The table holds the minimum direct gap and electron affinity of 6 films that contain arsenic. All values are my own calculations with LDA, run in SIESTA 5.4.2. The crystal structures were relaxed beforehand with PBEsol, not with the method used here.

<table>
<tr><th>crystal</th><th>crystal structure</th><th>film</th><th>minimum direct gap (eV)</th><th>electron affinity (eV)</th></tr>
<tr><td>In5As3P2(11-20)</td><td>R3m</td><td>6.4 Å</td><td>0.73</td><td>4.722</td></tr>
<tr><td>Al6SbAsP4(010)</td><td>Cm</td><td>17.9 Å</td><td>1.01</td><td>4.591</td></tr>
<tr><td>Al2AsP(11-20)</td><td>R3m</td><td>11.8 Å</td><td>1.43</td><td>4.494</td></tr>
<tr><td>Ca2Si2As3Br3(010)</td><td>Cm</td><td>8.2 Å</td><td>1.12</td><td>4.390</td></tr>
<tr><td>GaAlAs2(11-20)</td><td>R3m</td><td>8.0 Å</td><td>1.49</td><td>4.262</td></tr>
<tr><td>GaIn2AsP2(11-20)</td><td>P3m1</td><td>4.1 Å</td><td>1.90</td><td>3.779</td></tr>
</table>

In this set the electron affinity is smallest for GaIn2AsP2(11-20) (3.779 eV) and largest for In5As3P2(11-20) (4.722 eV). Where the electron affinity is larger, the minimum direct gap tends to be smaller, with some exceptions. Al2AsP(11-20) does not fit this: its electron affinity is larger than that of Ca2Si2As3Br3(010) (4.494 eV against 4.390 eV), yet its minimum direct gap is larger (1.43 eV against 1.12 eV).